### Computed gap between filled and empty levels and maximum atomic spin moment of phosphorus interstitials

The values in this table are gap between filled and empty levels and maximum atomic spin moment for 8 phosphorus interstitials, calculated in Quantum ESPRESSO 7.5 at the PBEsol level.

| crystal | crystal structure | defect | gap between filled and empty levels (eV) | max. spin moment of an atom (μB) |
|---|---|---|---|---|
| AlIn3P4 | P-43m | P interstitial, cell of 33 atoms | 0.04 | 0.19 |
| Ga2AsP | P-4m2 | P interstitial, cell of 33 atoms | 0.00 | 0.11 |
| AgPS3 | C2/m | P interstitial, cell of 31 atoms | 0.12 | 0.13 |
| GaAlP2 | P-4m2 | P interstitial, cell of 33 atoms | 0.00 | 0.11 |
| LiCoPO4 | I-4 | P interstitial, cell of 36 atoms | 0.29 | 2.36 |
| GaPO4 | I-4 | P interstitial, cell of 31 atoms | 0.82 | 0.17 |
| Al2BP3 | I-4m2 | P interstitial, cell of 31 atoms | 0.00 | 0.16 |
| AlGa2P2N | Imm2 | P interstitial, cell of 31 atoms | 0.00 | 0.11 |

The gap between filled and empty levels and the maximum atomic spin moment broadly move together here. A larger gap between filled and empty levels usually means a larger maximum atomic spin moment, though not in every case. The P interstitial in AgPS3 and the P interstitial in AlIn3P4 are a case where the trend breaks. Although the P interstitial in AgPS3 has the larger gap between filled and empty levels, at 0.12 eV versus 0.04 eV, its maximum atomic spin moment is smaller, at 0.13 μB versus 0.19 μB.